Band gap and ionisation energy across films with (100) faces

This data set contains 10 films with (100) faces. For each, Quantum ESPRESSO 7.5 with PW91 provides the calculated band gap and ionisation energy. The crystal structures come from an earlier relaxation with PBEsol.

```
crystal            crystal structure                     film  band gap (eV)  ionisation energy (eV)
RbC2N3(100)                     Pbcm                    8.6 Å          4.541                    6.29
Si2CN4(100)                     Aea2                   13.8 Å          3.761                    6.64
GeO2(100)                   P4_32_12                   10.0 Å          3.120                    8.36
ZrTiO4(100)                        –   10 Å, O at the surface          2.412                    6.42
Zr5Ti5Se2O18(100)                  –  10 Å, Se at the surface          2.133                    6.93
RbAuS(100)                      Cmcm                    6.6 Å          2.024                    4.42
Bi2SeO2(100)                  I4/mmm                    7.7 Å          1.474                    4.89
Al5As3P2(100)                   Imm2                    7.9 Å          1.269                    5.56
Pb2SeS(100)                   P4/nmm                    8.6 Å          1.033                    4.53
Cs2NF(100)                         –   7 Å, Cs at the surface          0.699                    4.12
```

GeO2(100) has the highest ionisation energy in the table, at 8.36 eV, and Cs2NF(100) has the lowest, at 4.12 eV. In most cases, a crystal whose ionisation energy is higher also has a larger band gap. Zr5Ti5Se2O18(100) and RbC2N3(100) run against this tendency: Zr5Ti5Se2O18(100) has the higher ionisation energy (6.93 eV against 6.29 eV), yet its band gap is smaller (2.133 eV against 4.541 eV). Al5As3P2(100) and RbAuS(100) give another counterexample. Compared with RbAuS(100), Al5As3P2(100) shows a higher ionisation energy (5.56 eV versus 4.42 eV) together with a smaller band gap (1.269 eV versus 2.024 eV). The mean ionisation energy is 6.65 eV among the 4 crystals that contain oxygen and 5.26 eV among the others.